We calculated the distance to the site's neighbours and maximum gap near the Fermi level of 9 point defects in crystals that contain cadmium. The method was PBE. The calculations ran in VASP.

| crystal | crystal structure | defect | mean distance to neighbours (Å) | max. gap near the Fermi level (eV) |
|---|---|---|---|---|
| Cd2SeS | P3m1 | 25% Sb | 2.89 | 0.26 |
| CdS | I-4m2 | Li-doped, +2% biaxial strain in the (001) plane, cell of 32 atoms | 2.48 | 1.12 |
| Cd4SiSnO8 | F-43m | 12.5% Al | 2.01 | 0.29 |
| MgZn2Cd3S6 | P3m1 | Ag-doped, cell of 36 atoms | 2.50 | 1.15 |
| CdTe | zinc blende | Cl-doped, cell of 32 atoms | 2.93 | 0.53 |
| ZnCdTe2 | P3m1 | 25% Li, −0.5% biaxial strain in the (0001) plane | 2.72 | 0.88 |
| CdPbTeSe | R3m | Br-doped, cell of 28 atoms | 3.25 | 0.33 |
| HgCdSe2 | P-4m2 | Sb-doped, +0.5% biaxial strain in the (001) plane, cell of 32 atoms | 2.81 | 0.43 |
| MgCd3S4 | P-43m | Br-doped, cell of 32 atoms | 2.88 | 1.49 |

No crystal in the table has a maximum gap near the Fermi level above that of Br-doped MgCd3S4, which is 1.49 eV. No crystal has one below that of Cd2SeS with 25% Sb, which is 0.26 eV. The maximum gap near the Fermi level does not tell us much about the distance to the site's neighbours here.